The maximum atomic spin moment and density listed here for 9 crystals that contain fluorine are calculated values (PBE+D3(BJ), VASP).

| crystal | structure | max. spin moment of an atom (μB) | density (g/cm³) |
|---|---|---|---|
| MoSbF | P-6m2 | 1.73 | 7.202 |
| Na2VF6 | P-3m1 | 0.96 | 3.175 |
| VSbF8 | C2/m | 0.99 | 3.954 |
| VAg2F6 | P-3m1 | 0.95 | 3.674 |
| Li2VF6 | P-3m1 | 0.97 | 2.202 |
| VF4 | Cmmm | 1.00 | 3.143 |
| ErAuH2F2 | R3m | 2.73 | 7.629 |
| VOF | Pmmn | 1.89 | 4.229 |
| MnPbF6 | P4/mmm | 3.63 | 4.157 |

The maximum atomic spin moment ranges from 0.95 μB for VAg2F6 to 3.63 μB for MnPbF6. Sorting by density roughly sorts by maximum atomic spin moment as well, with larger maximum atomic spin moments mostly among crystals of higher density. Not every pair fits. Although the density of MoSbF is higher than that of MnPbF6 (7.202 g/cm³, 4.157 g/cm³), its maximum atomic spin moment, 1.73 μB, is smaller than the 3.63 μB of MnPbF6. Averaged over the 6 crystals that contain vanadium, the maximum atomic spin moment is 1.13 μB, against 2.70 μB for the rest.